Here are 7 point defects in crystals that contain sulfur, each with its distance to the site's neighbours and gap between filled and empty levels. The numbers come from calculations with HISS, run in the unnamed plane-wave code.

| crystal | crystal structure | defect | mean distance to neighbours (Å) | gap between filled and empty levels (eV) |
|---|---|---|---|---|
| Cu2ZnSnS4 | I-4 | Ge-doped, cell of 32 atoms | 2.57 | 1.374 |
| NbTl3S4 | I-43m | 8.33% Hg | 2.94 | 0.980 |
| ZnS | P6_3mc | 25% Sn | 2.80 | 1.331 |
| In2S3 | R-3c | Fe-doped, cell of 40 atoms | 2.50 | 2.321 |
| MgHgS2 | Cm | Cd-doped, cell of 32 atoms | 2.53 | 2.416 |
| CuInS2 | I-42d | 25% Ga | 2.30 | 2.134 |
| CdS | rock salt | Ca-doped, cell of 32 atoms | 2.79 | 1.655 |

Of all the crystals here, NbTl3S4 with 8.33% Hg has the largest distance to the site's neighbours, at 2.94 Å. CuInS2 with 25% Ga has the smallest, at 2.30 Å. Crystals with a larger gap between filled and empty levels tend to have a smaller distance to the site's neighbours. Compare Cd-doped MgHgS2 with CuInS2 with 25% Ga. The gap between filled and empty levels is 2.416 eV for Cd-doped MgHgS2 and 2.134 eV for CuInS2 with 25% Ga. The distance to the site's neighbours is 2.53 Å for Cd-doped MgHgS2 and 2.30 Å for CuInS2 with 25% Ga. So Cd-doped MgHgS2 has the larger gap between filled and empty levels but the larger distance to the site's neighbours.